# Table of minimum direct gap and volume per atom for crystals that contain gallium

This table contains 8 crystals that contain gallium. Their minimum direct gap and volume per atom were not taken from experiment but calculated with optB88-vdW in SIESTA 5.4.2.

| crystal | structure | minimum direct gap (eV) | volume per atom (Å³) |
|---|---|---|---|
| GaBPN | P3m1 | 0.48 | 12.23 |
| GaInSe2 | P-6m2 | 0.17 | 28.01 |
| Sr2NbGaO6 | Fm-3m | 3.24 | 12.66 |
| Al2GaInN4 | Pm | 1.69 | 12.26 |
| LaGaO3 | cubic perovskite | 3.51 | 12.06 |
| GaF3 | R-3c | 4.73 | 11.31 |
| Ga6AsP5 | Cm | 1.12 | 21.76 |
| ScGa2N3 | I-4m2 | 2.27 | 12.82 |

Crystals with a larger volume per atom tend to have a smaller minimum direct gap. One deviation is found for ScGa2N3 and GaBPN. The volume per atom is 12.82 Å³ for ScGa2N3 and 12.23 Å³ for GaBPN, while the minimum direct gap is 2.27 eV and 0.48 eV, so the minimum direct gap of ScGa2N3 is larger despite its larger volume per atom. The largest minimum direct gap in the table is found for GaF3 (4.73 eV), the smallest for GaInSe2 (0.17 eV).